For 7 crystals of space group Ia-3, the density, lattice parameter a and formation energy were calculated with MACE-MPA-0 using MACE, and the results are collected in the table below. The mean atomic mass requires no calculation. It is obtained from the formula of each crystal.

```
crystal  density (g/cm³)   a (Å)  mean atomic mass (u)  formation energy (eV/atom)
In2Se3               5.6  13.003                    93                       -0.45
Hg3P2                8.7  12.670                   133                        0.25
In2O3                6.8  10.299                    56                       -1.75
Mg3As2               3.1  12.461                    45                       -0.63
Ga2O3                6.0   9.376                    37                       -1.99
Zn3P2                4.5  11.480                    52                       -0.18
In2S3                4.6  12.337                    65                       -0.51
```

As a general tendency, rather than a rule, the crystals with a higher mean atomic mass are also those with a higher formation energy. The tendency does not hold for In2S3 and Zn3P2. The mean atomic mass is 65 u for In2S3 and 52 u for Zn3P2, but the formation energy of In2S3, -0.51 eV/atom, is lower than the -0.18 eV/atom of Zn3P2.

Of the crystals in the table, Hg3P2 has the highest formation energy (0.25 eV/atom) and Ga2O3 the lowest (-1.99 eV/atom). As one element is replaced by its heavier group neighbours (In2O3 -1.75 eV/atom, In2S3 -0.51 eV/atom, In2Se3 -0.45 eV/atom), the formation energy grows steadily.